# Calculated minimum direct gap and mean nearest-neighbour distance of crystals of three elements

The data set covers 9 crystals of three elements. Their minimum direct gap and mean nearest-neighbour distance are computed values, from PBE calculations run in VASP. Unlike the other columns, the mean atomic mass comes straight from the composition and involves no calculation of the crystal.

| crystal | minimum direct gap (eV) | mean nearest-neighbour distance (Å) | mean atomic mass (u) |
|---|---|---|---|
| Ca2BeN2 (I4/mmm) | 1.081 | 1.898 | 23 |
| Ti2N2O (I4/mmm) | 1.017 | 1.896 | 28 |
| LiNbO3 (R3m) | 3.719 | 1.899 | 30 |
| LaH2Cl (P6/mmm) | 2.541 | 2.503 | 44 |
| TaAsO4 (Cmcm) | 1.811 | 1.894 | 53 |
| Mn2HgO4 (Fddd) | 0.550 | 1.978 | 53 |
| CsSrBr3 (P1) | 4.391 | 3.239 | 92 |
| SnIBr (P4/nmm) | 1.685 | 3.274 | 109 |
| In3I2Br (P-6m2) | 1.098 | 3.445 | 113 |

At 3.445 Å, the mean nearest-neighbour distance of In3I2Br is the largest in the table, whereas that of TaAsO4, at 1.894 Å, is the smallest. Crystals with a higher mean atomic mass generally also have a larger mean nearest-neighbour distance, although the pattern is not without exceptions. TaAsO4 and LiNbO3 go against this tendency. The mean atomic mass of TaAsO4 is higher (53 u compared with 30 u), but its mean nearest-neighbour distance, at 1.894 Å, is smaller than the 1.899 Å of LiNbO3.